Here are 12 crystals of space group Pmm2 with their shear modulus, mean nearest-neighbour distance and Debye temperature. Every value was computed with PET-OMat-S, and the runs were done in UPET 0.3.1.

| crystal | shear modulus (GPa) | mean nearest-neighbour distance (Å) | elastic Debye temperature (K) |
|---|---|---|---|
| AlBSbP | 22.46 | 2.19 | 293 |
| FeCoNiCu | 67.57 | 2.48 | 414 |
| NiPtW2 | 98.21 | 2.71 | 322 |
| Cd4TeSe2S | 15.39 | 2.66 | 184 |
| Co4NiCu5Pt2 | 61.09 | 2.51 | 337 |
| Ag5AuSn2 | 14.37 | 2.96 | 148 |
| Nb3Co2NiRu6 | 107.11 | 2.67 | 441 |
| In4SbP2N | 27.43 | 2.43 | 255 |
| MnCoB4 | 163.20 | 1.87 | 901 |
| SrCdPCl | 14.26 | 2.70 | 207 |
| Hf3Ta5N8 | 163.77 | 2.22 | 499 |
| Mg2Cd2Te3Se | 13.41 | 2.73 | 178 |

On the whole, the Debye temperature and the mean nearest-neighbour distance run against each other: where the Debye temperature is higher, the mean nearest-neighbour distance tends to be smaller. An exception to this trend shows up with Nb3Co2NiRu6 and AlBSbP. Although Nb3Co2NiRu6 has the higher Debye temperature of the two (441 K against 293 K), its mean nearest-neighbour distance is larger, at 2.67 Å against 2.19 Å. At the top of the range, the mean nearest-neighbour distance of Ag5AuSn2 is largest, at 2.96 Å. At the bottom sits MnCoB4, with 1.87 Å.